For 10 point defects in crystals that contain lithium, the table gives change in volume per atom and distance to the site's neighbours as calculated with PBE in GPAW 26.7.0.

| crystal | crystal structure | defect | change in volume (%) | mean distance to neighbours (Å) |
|---|---|---|---|---|
| Li3Au | Fm-3m | Pt-doped, cell of 32 atoms | -1.330 | 2.67 |
| Li2AlGaTe4 | I-4 | 25% Br | 2.853 | 2.79 |
| LiBC | P6_3/mmc | Ag-doped, cell of 54 atoms | 2.158 | 2.48 |
| LiZnSb | Pmmn | Sr-doped, +0.5% biaxial strain in the (100) plane, cell of 24 atoms | 4.835 | 3.22 |
| BaLiBi | P-62m | 16.7% Cd | 0.787 | 3.64 |
| Li2FeTe2 | P-4m2 | 16.7% W | 0.287 | 2.69 |
| BaLi4Se2I2 | P4/mmm | 12.5% Cl | -0.709 | 2.60 |
| CsLi3S2 | P-3m1 | P-doped, cell of 36 atoms | 0.839 | 2.40 |
| NaLiMn2S4 | Pmm2 | 25% As | 6.316 | 2.50 |
| LiAg2 | P-3m1 | Cd-doped, cell of 27 atoms | 1.404 | 2.89 |

In this table the change in volume per atom and the distance to the site's neighbours show no clear relation. Of the crystals in the table, NaLiMn2S4 with 25% As has the largest change in volume per atom, 6.316 %, and Pt-doped Li3Au the smallest change in volume per atom, -1.330 %.